## Calculated maximum gap near the Fermi level and defect formation energy of point defects in crystals that contain zinc

The following values of maximum gap near the Fermi level and defect formation energy were obtained from r2SCAN calculations in VASP for 10 point defects in crystals that contain zinc.

```
crystal     crystal structure                                      defect  max. gap near the Fermi level (eV)  defect formation energy (eV)
MgZn6Te7                  R3m           Te interstitial, cell of 43 atoms                                 1.8                          1.90
MgZn2O3                  Pmm2   O vacancy (site 2 of 4), cell of 23 atoms                                 1.9                          4.68
MgZnO2                     Cm  Zn vacancy (site 1 of 4), cell of 31 atoms                                 2.2                          6.30
Zn4SeS3                  P3m1   S vacancy (site 2 of 3), cell of 31 atoms                                 1.6                          4.16
ZnF2                 P4_2/mnm                 F vacancy, cell of 23 atoms                                 3.2                          5.91
Zn2CdTe3                 P3m1         Zn-on-Cd antisite, cell of 24 atoms                                 1.4                         −0.09
Zn2Cd2HgS5                R3m            O interstitial, cell of 31 atoms                                 0.9                         −0.06
ZnSiO3                    R32   O vacancy (2-fold site), cell of 39 atoms                                 2.6                          6.49
MgZnSe2                  R-3m           Se interstitial, cell of 29 atoms                                 1.6                          1.81
ZnCu2GeS4               I-42m           Cu interstitial, cell of 33 atoms                                 0.5                          2.24
```

The largest maximum gap near the Fermi level in the table belongs to the F vacancy in ZnF2, at 3.2 eV, and the smallest to the Cu interstitial in ZnCu2GeS4, at 0.5 eV. On the whole, a higher defect formation energy goes together with a larger maximum gap near the Fermi level in this table. The tendency does not hold for every pair. For the Cu interstitial in ZnCu2GeS4, the defect formation energy is higher than for the Zn-on-Cd antisite in Zn2CdTe3 (2.24 eV and −0.09 eV), but the maximum gap near the Fermi level is smaller (0.5 eV and 1.4 eV). Separating the 3 crystals that contain sulfur from the rest gives a mean maximum gap near the Fermi level of 1.0 eV for the former and 2.1 eV for the latter.